Computed ionisation energy and minimum direct gap for films with (001) faces that contain sulfur

The table lists the ionisation energy and minimum direct gap of 7 films with (001) faces that contain sulfur, calculated with HSE06@PBE in GPAW. Crystal structures were taken from earlier PBEsol relaxations.

```
crystal	crystal structure	film	ionisation energy (eV)	minimum direct gap (eV)
PdPtSe2S2(001)	P2_1/c	11.2 Å	5.3	0.5
CdBiS2Cl(001)	Pnma	6.3 Å	6.1	2.1
TaAgS3(001)	Pnma	18.4 Å	6.3	1.4
Na2CdSnS4(001)	I-42m	16.4 Å	6.9	1.5
ZrS2(001)	P2_1/c	6.2 Å	7.0	2.2
Ca3Mo3S4O8(001)	–	8 Å, S at the surface	7.1	2.9
Hf2SO3(001)	–	10 Å, S at the surface	7.6	4.0
```

The largest minimum direct gap in the table belongs to Hf2SO3(001) (4.0 eV), the smallest minimum direct gap to PdPtSe2S2(001) (0.5 eV). The minimum direct gap is usually larger where the ionisation energy is higher. Exceptions exist. One is TaAgS3(001), whose ionisation energy of 6.3 eV is higher than the 6.1 eV of CdBiS2Cl(001), while its minimum direct gap of 1.4 eV is smaller than the 2.1 eV of CdBiS2Cl(001).